**Table of volume per atom and band gap for crystals of space group P4mm**

13 crystals of space group P4mm with their volume per atom and band gap, calculated with rev-vdW-DF2 in CP2K. The mean atomic mass is not calculated but taken from the formula.

```
crystal      mean atomic mass (u)  volume per atom (Å³)  band gap (eV)
ZrTiPb2O6                    64.9                  13.9          2.526
CaTiO3                       27.2                  11.8          2.052
PbTiO3                       60.6                  13.2          1.787
SrTiO3                       36.7                  12.1          1.783
BaTiO3                       46.6                  13.2          1.720
CdSn3O4                      66.6                  18.9          0.794
Pb2SeS                      131.4                  28.8          0.451
W4PI                        148.9                  18.5          0.000
Cd3SnTe2Se2                 108.6                  27.4          0.000
Cd2TeSe                     107.8                  27.7          0.000
V2TeI2O                      83.2                  23.2          0.000
W2Mo2Si7Ge                   69.1                  13.9          0.000
Ba2VBiN4                     73.8                  18.4          0.000
```

With one element replaced down its group (CaTiO3 2.052 eV, SrTiO3 1.783 eV, BaTiO3 1.720 eV), band gap goes down at each step. On the whole, the higher the mean atomic mass, the smaller the band gap. An exception is Pb2SeS: its mean atomic mass is higher than that of W2Mo2Si7Ge (131.4 u against 69.1 u), yet its band gap is larger (0.451 eV against 0.000 eV). Crystals that contain titanium (5 of them) average 1.974 eV in band gap, against 0.156 eV for the others.